### Electronic permittivity, static permittivity and mean nearest-neighbour distance of crystals of space group R3m

This table holds calculated values for 6 crystals of space group R3m. It gives their electronic permittivity, static permittivity and mean nearest-neighbour distance. PBEsol in VASP 6.6.1 was used.

```
crystal    electronic relative permittivity  static relative permittivity  mean nearest-neighbour distance (Å)
ScZnInO4                               4.65                            14                               2.0292
Al2O3                                  3.29                            13                               1.8681
KIO3                                   4.16                            11                               2.0543
InAsO3                                 3.84                             8                               1.8753
TaCu3Se3S                              7.19                             7                               2.3551
TaCu3SeS3                              6.68                             7                               2.3261
```

The largest value of the mean nearest-neighbour distance is 2.3551 Å, for TaCu3Se3S. The smallest is 1.8681 Å, for Al2O3. Crystals with a larger mean nearest-neighbour distance mostly have a higher electronic permittivity. KIO3 is an exception. Its mean nearest-neighbour distance is larger than that of ScZnInO4 (2.0543 Å against 2.0292 Å). But its electronic permittivity is lower: 4.16 against 4.65.